Elastic constant C12, Debye temperature and elastic constant C13 of crystals of two elements

This covers 9 crystals of two elements. For each one the table gives elastic constant C12, Debye temperature and elastic constant C13, calculated with r2SCAN in GPAW.

| crystal | structure | C12 (GPa) | elastic Debye temperature (K) | C13 (GPa) |
|---|---|---|---|---|
| Na3Sb | P6_3/mmc | 15.5 | 242 | 4.2 |
| HgSe | P3_121 | 5.1 | 123 | 10.4 |
| TlSe | I4/mcm | 16.9 | 137 | 15.4 |
| BaPb2 | CdI2 type | 20.5 | 143 | 23.6 |
| Si5Ge | P3m1 | 49.4 | 579 | 39.7 |
| HgS | P6_3mc | 52.0 | 157 | 43.1 |
| AlNi | R-3m | 110.7 | 506 | 92.4 |
| Al2Ru | I4/mmm | 117.6 | 636 | 119.5 |
| MoSi2 | P6_222 | 75.2 | 704 | 127.7 |

Of all these crystals, Al2Ru has the highest elastic constant C12 and HgSe the lowest. The values are 117.6 GPa and 5.1 GPa. Elastic constant C13 and elastic constant C12 tend to go together. Where the elastic constant C13 is higher, the elastic constant C12 is usually higher too. Compare HgSe with Na3Sb. HgSe has a higher elastic constant C13 (10.4 GPa against 4.2 GPa). Its elastic constant C12, though, is lower: 5.1 GPa against 15.5 GPa.